**Crystals that contain magnesium, calculated shear modulus, minimum optical phonon frequency and band gap**

Values of shear modulus, minimum optical phonon frequency and band gap for 16 crystals that contain magnesium follow. They were calculated with PBEsol in VASP 6.6.1.

| crystal | shear modulus (GPa) | min. optical phonon at Γ (cm⁻¹) | band gap (eV) |
|---|---|---|---|
| Li2Mg2CO (R3m) | 50.9 | 142.33 | 0.000 |
| Mg3GaP (Pm-3m) | 20.2 | -90.47 | 0.000 |
| BaMg2Si2 (I4/mmm) | 41.0 | 111.19 | 0.000 |
| MgHg2Te2S (P3m1) | 13.0 | 18.03 | 0.000 |
| MgGaIn2 (I-4m2) | 9.7 | 77.76 | 0.000 |
| MgCoF4 (Cmmm) | 42.8 | 67.63 | 0.229 |
| MgCd4Se4S (Imm2) | 15.6 | 34.90 | 0.831 |
| MgZnCd2Se4 (R3m) | 17.2 | 30.12 | 0.891 |
| MgZnCdO3 (P2_1/m) | 60.2 | 92.15 | 0.968 |
| MgZn5O6 (P31m) | 40.3 | 95.16 | 1.093 |
| MgSn2Br6 (P-31m) | 10.8 | 24.57 | 1.567 |
| Mg3AsH3 (Pm-3m) | 35.0 | -284.26 | 1.858 |
| Li2MgGeO4 (C2/m) | 72.5 | 222.83 | 3.501 |
| MgBeO2 (P3m1) | 53.6 | 220.04 | 4.492 |
| MgCl2 (Pnnm) | 22.5 | 58.06 | 4.824 |
| MgSiO3 (R-3) | 125.8 | 282.53 | 6.020 |

The minimum optical phonon frequency ranges from -284.26 cm⁻¹ for Mg3AsH3 to 282.53 cm⁻¹ for MgSiO3. On the whole, the minimum optical phonon frequency is higher where the shear modulus is higher. The trend does not hold for Mg3AsH3 and MgGaIn2. Mg3AsH3 has the higher shear modulus, 35.0 GPa against 9.7 GPa, but its minimum optical phonon frequency is lower, -284.26 cm⁻¹ against 77.76 cm⁻¹. With PBEsol, calculated band gaps tend to be smaller than measured values. Imaginary frequencies are listed as negative numbers. Where one appears, the structure is not stable in this form.